Table 1 lists the substitution energy and maximum gap near the Fermi level of 7 point defects in crystals that contain tellurium, calculated at the rev-vdW-DF2 level with Quantum ESPRESSO.

```
crystal     crystal structure                                                                defect  substitution energy (eV)  max. gap near the Fermi level (eV)
WTeSe                   P-6m2                                            In-doped, cell of 24 atoms                      3.13                                0.47
Mo4Te7Se                 P3m1                                             W-doped, cell of 36 atoms                      0.59                                0.46
WMoTe3Se                 P3m1                                            Cl-doped, cell of 24 atoms                      0.55                                0.43
Ga2TeSe                   R3m  Cl-doped, −1.2% biaxial strain in the (0001) plane, cell of 28 atoms                      0.47                                0.43
PbSb2Te4                 R-3m                                            Br-doped, cell of 28 atoms                     -0.23                                0.27
GeBi2Te4                 R-3m                                            Al-doped, cell of 28 atoms                     -0.26                                0.31
WMo3Te4Se4               P3m1                                             S-doped, cell of 48 atoms                     -1.27                                0.23
```

There is a clear tendency for the substitution energy to be higher in crystals whose maximum gap near the Fermi level is larger. One departure from this trend involves Al-doped GeBi2Te4 and Br-doped PbSb2Te4: although the maximum gap near the Fermi level of Al-doped GeBi2Te4 is larger (0.31 eV versus 0.27 eV), its substitution energy, -0.26 eV, is lower than that of Br-doped PbSb2Te4, -0.23 eV. Among the crystals listed, the largest maximum gap near the Fermi level is found for In-doped WTeSe, at 0.47 eV, while S-doped WMo3Te4Se4 has the smallest, at 0.23 eV.

Here, the defects carry no charge, and the energies refer to exchange of atoms with the pure elements.